All 10 crystals that contain scandium in the table were run through VASP with OFR2 to obtain their volume per atom, formation energy, band gap and density.

```
crystal     structure  volume per atom (Å³)  formation energy (eV/atom)  band gap (eV)  density (g/cm³)
ScTa5           P-62m                 18.82                        0.30            0.0           13.963
ScTi5           P-62m                 17.96                        0.03            0.0            4.382
ScHf5           P-62m                 21.97                       -0.01            0.0           11.811
Sc2C3N6          C2/m                 10.81                       -0.79            1.8            2.931
YScC3N6            Cm                 11.68                       -0.84            2.1            3.281
ScPd2Sn       Heusler                 17.21                       -0.86            0.0            9.080
ScVO4          I4_1/a                 10.34                       -2.99            2.5            4.280
YScV2O8           I-4                 10.99                       -3.06            2.5            4.580
Ba2ScAl3O8         P3                 15.53                       -3.12            3.7            4.036
Ba2ScTaO6       Fm-3m                 13.82                       -3.34            3.2            7.169
```

Crystals with a larger volume per atom tend to have a higher density as well, though not in every case. An exception is Ba2ScAl3O8 against YScV2O8. Its volume per atom is larger (15.53 Å³ against 10.99 Å³), yet its density is lower (4.036 g/cm³ against 4.580 g/cm³). One more exception: ScTi5 has a larger volume per atom than Ba2ScTaO6 (17.96 Å³ against 13.82 Å³), and yet its density of 4.382 g/cm³ is lower than Ba2ScTaO6's 7.169 g/cm³. Density is the mean atomic mass divided by the volume per atom. With mass in u and volume in Å³, multiplying by 1.6605 gives g/cm³. Among the 4 crystals that contain oxygen, the mean volume per atom comes to 12.67 Å³, while the others have a mean of 16.41 Å³.